Maximum zone-centre phonon frequency without LO shift, shear modulus and transverse speed of sound for a set of crystals that contain nickel

Using UPET 0.3.1 with PET-OMat-S, we calculated the maximum zone-centre phonon frequency without LO shift, shear modulus and transverse speed of sound of 20 crystals that contain nickel. The results are tabulated here.

| crystal | structure | max. phonon at Γ, no LO shift (cm⁻¹) | shear modulus (GPa) | transverse speed of sound (km/s) |
|---|---|---|---|---|
| InNiAuSn | P3m1 | 214.00 | 28.82 | 1.692 |
| Ni3Ag4Ir | R3m | 256.52 | 49.21 | 2.087 |
| TaNi6Ir2Si3 | Pm | 402.96 | 56.28 | 2.239 |
| CoNiMo | P3m1 | 249.90 | 51.56 | 2.344 |
| MgZnFeNi | Pmm2 | 329.64 | 37.00 | 2.432 |
| Ni4PtSi10 | Immm | 426.94 | 35.68 | 2.515 |
| MnFeNiPd | Pmm2 | 248.73 | 61.56 | 2.651 |
| YNi3 | Cu3Au type | 231.55 | 54.82 | 2.662 |
| TiAl4CoNi2 | Pm | 386.22 | 34.96 | 2.684 |
| CoNiIrSi6 | I4mm | 377.09 | 46.06 | 2.690 |
| Ti2Ni3S2 | R-3m | 377.15 | 50.55 | 2.932 |
| Fe2Ni3 | C2/m | 283.19 | 74.00 | 2.936 |
| Al2NiAgRu | I4mm | 334.84 | 68.70 | 2.993 |
| Al3NiIrRu | P3m1 | 338.06 | 89.39 | 3.129 |
| MnFeCo2Ni4 | Pmm2 | 281.16 | 85.99 | 3.152 |
| Al2CoNi | Pmm2 | 363.33 | 64.44 | 3.349 |
| NiRu2 | CdI2 type | 240.56 | 127.31 | 3.386 |
| NbNiWSi6 | I4mm | 493.67 | 79.95 | 3.428 |
| TiCoNi3Si10 | R3m | 389.89 | 53.81 | 3.456 |
| Fe3NiB2 | Fmm2 | 522.56 | 112.54 | 3.842 |

Where the shear modulus is higher, the transverse speed of sound is usually higher too. For TaNi6Ir2Si3 and TiAl4CoNi2, the trend is reversed: 56.28 GPa against 34.96 GPa in shear modulus, but 2.239 km/s against 2.684 km/s in transverse speed of sound, so the transverse speed of sound of TaNi6Ir2Si3 is lower. With 3.842 km/s, the transverse speed of sound of Fe3NiB2 is the highest in the set. At the other end, InNiAuSn has 1.692 km/s.